# Table of lattice parameter a, Debye temperature and estimated Vickers hardness for a set of crystals of space group P3m1 that contain phosphorus

The table below lists the lattice parameter a, Debye temperature and estimated Vickers hardness of 9 crystals of space group P3m1 that contain phosphorus, all calculated with LDA in GPAW.

```
crystal  a (Å)  elastic Debye temperature (K)  estimated Vickers hardness (GPa)
GaInP2   3.963                            352                                 6
In2AsP   4.185                            268                                 5
Al3AsP2  3.891                            476                                 7
GaAlP2   3.834                            469                                 7
Al3As2P  3.938                            427                                 7
B2PN     2.855                           1250                                30
Al3SbP2  3.992                            411                                 6
GaBP2    3.479                            609                                12
Al2PN    3.433                            619                                 9
```

In2AsP stands out with the largest lattice parameter a in the table (4.185 Å), and B2PN has the smallest lattice parameter a (2.855 Å). On the whole, the Debye temperature and the lattice parameter a run against each other: where the Debye temperature is higher, the lattice parameter a tends to be smaller. Compare Al3AsP2 with GaAlP2: the Debye temperature is higher for Al3AsP2 (476 K against 469 K), while the lattice parameter a is larger (3.891 Å against 3.834 Å). Of all the crystals, 3 contain arsenic. Their mean lattice parameter a is 4.005 Å, against 3.593 Å for the remaining ones.